The table lists the net spin moment per atom, formation energy and density of 13 crystals of space group P4/mmm that contain oxygen. All values were calculated with PBE in Quantum ESPRESSO 7.5.

| crystal | net moment per atom (μB) | formation energy (eV/atom) | density (g/cm³) |
|---|---|---|---|
| SrFeSiO2 | 0.511 | -0.6637 | 4.5 |
| La2VCrO6 | 0.498 | -2.7657 | 6.6 |
| La2FeCoO6 | 0.449 | -2.2906 | 7.1 |
| Sr2FeNiO6 | 0.438 | -1.7622 | 5.7 |
| Ba2MnNiO6 | 0.414 | -1.7700 | 6.5 |
| SrCaRu2O6 | 0.396 | -1.7184 | 5.8 |
| BaSrRu2O6 | 0.377 | -1.7494 | 6.8 |
| SrRu2PbO6 | 0.375 | -1.3169 | 7.8 |
| Ca2TiMnO6 | 0.300 | -2.6537 | 4.1 |
| ScTi2AlO6 | 0.200 | -2.0967 | 4.0 |
| La2TiVO6 | 0.165 | -3.0284 | 6.4 |
| Sr2NbRuO6 | 0.119 | -2.3888 | 6.0 |
| La3Al2RuO9 | 0.055 | -2.8214 | 6.8 |

In this table, knowing the formation energy of a crystal tells us little about its density. Among the crystals that contain titanium, 3 in all, the mean density is 4.8 g/cm³. Among the remaining ones it is 6.4 g/cm³.